Calculations with SevenNet-l3i5 in SevenNet 0.13.0 provide the substitution energy and change in volume per atom of 15 point defects in crystals that contain tin, which are set out in the table below.

```
crystal     crystal structure                      defect  substitution energy (eV)  change in volume (%)
AuSn                NiAs type  Mg-doped, cell of 32 atoms                     -0.72                  -0.8
Sr4SnO6                  R-3c  Ge-doped, cell of 44 atoms                     -0.17                  -1.4
Ge3Sn                     R3m  As-doped, cell of 28 atoms                      0.04                   0.4
TaSnS2               P6_3/mmc  Se-doped, cell of 32 atoms                      0.48                   0.8
SiGeSn2                  P3m1  Bi-doped, cell of 32 atoms                      0.56                   1.1
Ca2Sn                    Pnma  Ag-doped, cell of 24 atoms                      0.74                  -2.3
Si2GeSn                  P3m1  Pb-doped, cell of 36 atoms                      0.75                   0.7
Si3Sn                   P-4m2  Bi-doped, cell of 32 atoms                      0.79                   1.0
PtSn2                fluorite  Au-doped, cell of 24 atoms                      1.02                   1.4
TiSnO4                  I-4m2  In-doped, cell of 30 atoms                      1.19                   1.0
Zr2Hf3Sn                 Pmm2  Na-doped, cell of 24 atoms                      2.17                   0.6
Cu2ZnSnSe4                I-4  Ir-doped, cell of 40 atoms                      2.27                   0.6
Si4GeSnN8                  Pm   C-doped, cell of 28 atoms                      3.11                   1.7
GeSn3O8                  Immm   P-doped, cell of 24 atoms                      5.06                   6.6
Hf3SnO8                  Immm  Bi-doped, cell of 24 atoms                      8.08                   3.1
```

- Of all the crystals listed, P-doped GeSn3O8 shows the largest change in volume per atom (6.6 %), while the smallest change in volume per atom belongs to Ag-doped Ca2Sn (-2.3 %).
- There is a general tendency for the change in volume per atom to increase along with the substitution energy: a higher substitution energy usually goes together with a larger change in volume per atom.
- Na-doped Zr2Hf3Sn runs against this tendency: its substitution energy of 2.17 eV is higher than that of Bi-doped SiGeSn2 (0.56 eV), yet its change in volume per atom, 0.6 %, is smaller than the 1.1 % found for Bi-doped SiGeSn2.
- The comparison of Ir-doped Cu2ZnSnSe4 with Bi-doped Si3Sn gives a further exception. Here the higher substitution energy belongs to Ir-doped Cu2ZnSnSe4 (2.27 eV, against 0.79 eV for Bi-doped Si3Sn), while the change in volume per atom of Ir-doped Cu2ZnSnSe4, at 0.6 %, is smaller than the 1.0 % found for Bi-doped Si3Sn.
- The mean change in volume per atom is 2.3 % among the 4 crystals that contain oxygen and 0.5 % among those that do not.